Computed values of densities of states near the Fermi level for crystals that contain oxygen

For 14 crystals that contain oxygen, the densities of states near the Fermi level were computed at the PBEsol level with GPAW. The results are collected in the table. Mean atomic masses are obtained from the formulas alone and were not calculated.

\begin{tabular}{lrrr}
\hline
crystal & structure & DOS within 0.2 eV of the Fermi level (states/eV per atom) & mean atomic mass (u) \\
\hline
MgCo3O4 & P3m1 & 0.92 & 33 \\
Mn2NiO3 & P-3m1 & 1.04 & 36 \\
Sr2RhO4 & I4/mmm & 0.47 & 49 \\
CaNb2PbO6 & P4/mmm & 0.33 & 53 \\
KRu2BiO6 & Imm2 & 0.60 & 55 \\
Mg3Sn2As2O2 & I4/mmm & 0.06 & 55 \\
TiAlBi2O6 & C2/m & 0.31 & 59 \\
SrCoSeO & Cmcm & 0.64 & 60 \\
RbW2O6 & Fm-3m & 0.15 & 61 \\
Ni2AuSbO4 & P2/m & 0.58 & 63 \\
La2PdO4 & I4/mmm & 0.27 & 64 \\
TiRuBi2O6 & P4/mmm & 0.46 & 66 \\
SrFeTeO & Cmcm & 0.64 & 72 \\
SrCuTeO & Cmcm & 0.52 & 74 \\
\hline
\end{tabular}

The density of states near the Fermi level ranges from 0.06 states/eV per atom for Mg3Sn2As2O2 to 1.04 states/eV per atom for Mn2NiO3. The mean atomic mass and the density of states near the Fermi level do not appear to be related in any clear way here. The mean atomic mass of SrCoSeO (60 u) is nearly the same as that of RbW2O6 (61 u), but the density of states near the Fermi level differs clearly: 0.64 states/eV per atom against 0.15 states/eV per atom.